Crystals that contain nitrogen and their computed Poisson's ratio, formation energy, bulk modulus and shear modulus

This table covers 13 crystals that contain nitrogen. The columns give Poisson's ratio, formation energy, bulk modulus and shear modulus, calculated with SevenNet-0 using SevenNet 0.13.0.

| crystal | structure | Poisson's ratio | formation energy (eV/atom) | bulk modulus (GPa) | shear modulus (GPa) |
|---|---|---|---|---|---|
| ZrHfTi6N8 | Amm2 | 0.303 | -1.7672 | 273 | 124 |
| ScAl2N3 | I-4m2 | 0.334 | -1.4492 | 186 | 69 |
| Ti3CrN4 | C2/m | 0.310 | -1.4314 | 236 | 103 |
| La2C2BrN4Cl | P-1 | 0.329 | -1.2869 | 71 | 28 |
| YScInN3 | Imm2 | 0.293 | -1.1461 | 166 | 80 |
| HfMoN2 | P-3m1 | 0.385 | -0.9599 | 291 | 72 |
| HfSi3Ge2N8 | C2 | 0.294 | -0.7334 | 160 | 77 |
| Ti4W2CN | P-3m1 | 0.367 | -0.7205 | 220 | 64 |
| AlGaInN3 | P3m1 | 0.300 | -0.5454 | 163 | 75 |
| AlBAsN | P3m1 | 0.345 | -0.5430 | 141 | 49 |
| GaN | rock salt | 0.322 | -0.1004 | 244 | 98 |
| AlC2N | P222_1 | 0.344 | 0.3305 | 277 | 96 |
| As3N5 | Imm2 | 0.190 | 0.6204 | 69 | 54 |

In these data, the shear modulus does not follow the formation energy in any clear way.